**Point defects in crystals that contain zirconium: calculated outward shift of the neighbours, maximum shift of a host atom and defect formation energy**

The following table summarises outward shift of the neighbours, maximum shift of a host atom and defect formation energy for 10 point defects in crystals that contain zirconium. The values were computed in MACE 0.3.16 at the MACE-MPA-0 level.

```
crystal     crystal structure                                             defect  mean outward shift of neighbours (Å)  max. shift of a host atom (Å)  defect formation energy (eV)
Zr2SN2               P6_3/mmc                  N-on-S antisite, cell of 30 atoms                                 -0.07                          0.147                         2.731
Ba3ZrTi2O9              P-3m1         O vacancy (next to 2 Ti), cell of 29 atoms                                  0.19                          0.190                         4.949
ZrRu                CsCl type                       Ru vacancy, cell of 31 atoms                                 -0.04                          0.043                         0.777
Zr                        hcp                       Zr vacancy, cell of 35 atoms                                  0.00                          0.045                         2.292
ZrPtSi2                Pmn2_1                       Pt vacancy, cell of 31 atoms                                 -0.05                          0.143                         1.746
ZrHfN2                  P-6m2                       Hf vacancy, cell of 35 atoms                                  0.11                          0.120                         3.494
Sr2ZrRuO6                I4/m          O vacancy (6-fold site), cell of 29 atoms                                  0.01                          0.130                         4.524
ZrHf2Si3N8                 P1  Si-on-Hf antisite (site 1 of 2), cell of 28 atoms                                 -0.21                          0.349                         2.255
ZrHfCN                    R3m                        N vacancy, cell of 27 atoms                                  0.07                          0.082                         3.488
Zr2Al4C5                 R-3m                Al-on-Zr antisite, cell of 44 atoms                                 -0.02                          0.048                         3.430
```

A general tendency is seen: as the outward shift of the neighbours becomes larger, the defect formation energy mostly becomes higher too. An exception is seen for the Ru vacancy in ZrRu and the N-on-S antisite in Zr2SN2: the Ru vacancy in ZrRu has the larger outward shift of the neighbours of the two (-0.04 Å against -0.07 Å), yet its defect formation energy is lower (0.777 eV against 2.731 eV). The defect formation energy is highest for the O vacancy in Ba3ZrTi2O9, with 4.949 eV, and lowest for the Ru vacancy in ZrRu, with 0.777 eV. All defects are taken as neutral. Their energies refer to exchange of atoms with the pure elements.